## Table of maximum shift of a host atom, outward shift of the neighbours and defect formation energy for point defects in crystals that contain oxygen

Listed are 11 point defects in crystals that contain oxygen with their maximum shift of a host atom, outward shift of the neighbours and defect formation energy, as calculated in SevenNet 0.13.0 with SevenNet-0.

```
crystal        crystal structure                                               defect  max. shift of a host atom (Å)  mean outward shift of neighbours (Å)  defect formation energy (eV)
MgIr2O4                   spinel                          O vacancy, cell of 27 atoms                          0.631                                 -0.47                          0.54
LaBeSbO                   P4/nmm                  Be-on-Sb antisite, cell of 32 atoms                          0.205                                 -0.20                          2.82
TiIrO4                      Cmmm  O vacancy (next to 1 Ir and 2 Ti), cell of 23 atoms                          0.567                                  0.05                          3.08
Lu2TaNbSi4O16              P-4m2            O vacancy (site 2 of 4), cell of 23 atoms                          0.280                                 -0.25                          5.32
NaTiSi2O6                   C2/c            O vacancy (site 2 of 3), cell of 39 atoms                          0.258                                 -0.25                          5.68
ZnGa2O4                   spinel                         Zn vacancy, cell of 27 atoms                          0.092                                  0.09                          6.24
Al3GaO6                       R3            O vacancy (site 2 of 2), cell of 39 atoms                          0.445                                 -0.01                          7.13
MgZnCd2O4                   Amm2                         Mg vacancy, cell of 31 atoms                          0.370                                  0.31                          7.54
AlGa3O6                       R3           Ga vacancy (site 3 of 3), cell of 39 atoms                          0.208                                  0.16                          8.49
LaYAl2O6                     R32                         Al vacancy, cell of 39 atoms                          0.534                                  0.12                         11.09
CeO2                    fluorite                         Ce vacancy, cell of 23 atoms                          0.140                                  0.14                         16.43
```

- On the whole, a larger outward shift of the neighbours went with a higher defect formation energy in this table.
- The comparison of the O vacancy in TiIrO4 with the O vacancy in NaTiSi2O6 ran the other way. With 0.05 Å against -0.25 Å, the O vacancy in TiIrO4 had the larger outward shift of the neighbours, yet its defect formation energy of 3.08 eV was lower than the 5.68 eV of the O vacancy in NaTiSi2O6.
- In outward shift of the neighbours, the table spanned -0.47 Å (the O vacancy in MgIr2O4) to 0.31 Å (the Mg vacancy in MgZnCd2O4).

The energies listed are for neutral defects, where atoms were exchanged with the pure elements.